# Formation energy, mean nearest-neighbour distance and net spin moment per atom of crystals of three elements

Listed here are 6 crystals of three elements together with their formation energy, mean nearest-neighbour distance and net spin moment per atom, which were obtained from rVV10 calculations in VASP 6.6.1.

| crystal | structure | formation energy (eV/atom) | mean nearest-neighbour distance (Å) | net moment per atom (μB) |
|---|---|---|---|---|
| VMoBr6 | P-31m | −0.989 | 2.58 | 0.5 |
| Al4CoNi3 | P4/mmm | −0.639 | 2.50 | 0.1 |
| TiGaCl6 | R3 | −1.510 | 2.42 | 0.1 |
| Mn2PBr | P3m1 | −0.190 | 2.38 | 0.0 |
| Mn2PCl | P3m1 | −0.248 | 2.35 | 0.1 |
| MnBrN | P-6m2 | −0.198 | 2.13 | 1.3 |

In most cases, a higher formation energy goes together with a smaller mean nearest-neighbour distance. One deviation concerns VMoBr6 and TiGaCl6, where the formation energy is higher for VMoBr6 (−0.989 eV/atom, compared with −1.510 eV/atom for TiGaCl6) but the mean nearest-neighbour distance of VMoBr6 (2.58 Å) is larger than that of TiGaCl6 (2.42 Å). Of all entries, MnBrN has the smallest mean nearest-neighbour distance at 2.13 Å, whereas VMoBr6 reaches 2.58 Å, the largest mean nearest-neighbour distance listed.